## Calculated values: formation energy, band gap and effective hole mass of crystals that contain cadmium

For 12 crystals that contain cadmium, the formation energy, band gap and effective hole mass given below were calculated with r2SCAN using VASP.

```
crystal         structure  formation energy (eV/atom)  band gap (eV)  hole mass (mₑ)
Mg4Cd3O7             C2/m                     -2.1808            1.6           1.244
AlCd2AgS4           I-42m                     -0.8604            1.8           1.328
CaZnCd2O4           P-42m                     -1.7406            1.2           2.308
In2CdS4               I-4                     -0.7742            2.0           0.503
Mg3Cd3As4           P-43m                     -0.3248            0.4           0.162
CdHg3Pb2Te4Se2         Cm                     -0.3437            0.8           0.565
SrCaCd4As4           C2/m                     -0.7601            0.7           0.130
Zn2CdHg3Se3S3        P31m                     -0.5166            0.5           0.175
Zn4Cd3O7             Imm2                     -1.4287            0.4           0.289
Zn4Cd2Se3S3            Cm                     -0.8349            1.6           0.342
Cd8Te7Se             Pmm2                     -0.5816            1.0           0.239
Cd2HgSeS2              Cm                     -0.5826            0.7           0.202
```

The effective hole mass ranges from 0.130 mₑ for SrCaCd4As4 to 2.308 mₑ for CaZnCd2O4. Where the effective hole mass is larger, the band gap is usually larger too. Take CaZnCd2O4 and In2CdS4. The effective hole mass of CaZnCd2O4 is larger, 2.308 mₑ against 0.503 mₑ, but its band gap, 1.2 eV, is smaller than that of In2CdS4, 2.0 eV. The 3 crystals that contain oxygen have a mean effective hole mass of 1.280 mₑ. For the others, the mean is 0.405 mₑ.